This table gives density of states near the Fermi level, surface energy and mean nearest-neighbour distance for 8 films with (010) faces. Calculations done in VASP at the PBEsol level.

<table>
<tr><th>crystal</th><th>crystal structure</th><th>film</th><th>DOS within 0.2 eV of the Fermi level (states/eV per atom)</th><th>surface energy (J/m²)</th><th>mean nearest-neighbour distance (Å)</th></tr>
<tr><td>In2SbAs(010)</td><td>Cm</td><td>5.7 Å</td><td>0.3</td><td>0.315</td><td>2.8484</td></tr>
<tr><td>Ca2ZnAg(010)</td><td>Amm2</td><td>8.1 Å</td><td>0.8</td><td>0.746</td><td>2.8491</td></tr>
<tr><td>CuAg2Sn(010)</td><td>P2_1/m</td><td>6.9 Å</td><td>0.3</td><td>0.865</td><td>2.7311</td></tr>
<tr><td>Nb2SnS(010)</td><td>Imm2</td><td>3.5 Å</td><td>1.0</td><td>1.565</td><td>2.5352</td></tr>
<tr><td>Al6Ni5Cu(010)</td><td>Cmmm</td><td>18.3 Å</td><td>0.4</td><td>1.798</td><td>2.4599</td></tr>
<tr><td>TiTaAl4(010)</td><td>Amm2</td><td>3.9 Å</td><td>0.7</td><td>2.002</td><td>2.7319</td></tr>
<tr><td>TiNi(010)</td><td>P2_1/m</td><td>9.9 Å</td><td>1.0</td><td>2.391</td><td>2.4442</td></tr>
<tr><td>TiW(010)</td><td>Cmmm</td><td>6.8 Å</td><td>1.5</td><td>2.714</td><td>2.6760</td></tr>
</table>

Most crystals here follow one pattern. The higher the surface energy, the higher the density of states near the Fermi level. A few break it. Al6Ni5Cu(010) and Ca2ZnAg(010) go against this. Surface energy: 1.798 J/m² for Al6Ni5Cu(010), 0.746 J/m² for Ca2ZnAg(010). Density of states near the Fermi level: 0.4 states/eV per atom for Al6Ni5Cu(010), 0.8 states/eV per atom for Ca2ZnAg(010). So Al6Ni5Cu(010) has the higher surface energy but the lower density of states near the Fermi level. The surface energy of TiW(010) is the highest here, 2.714 J/m². That of In2SbAs(010) is the lowest, 0.315 J/m².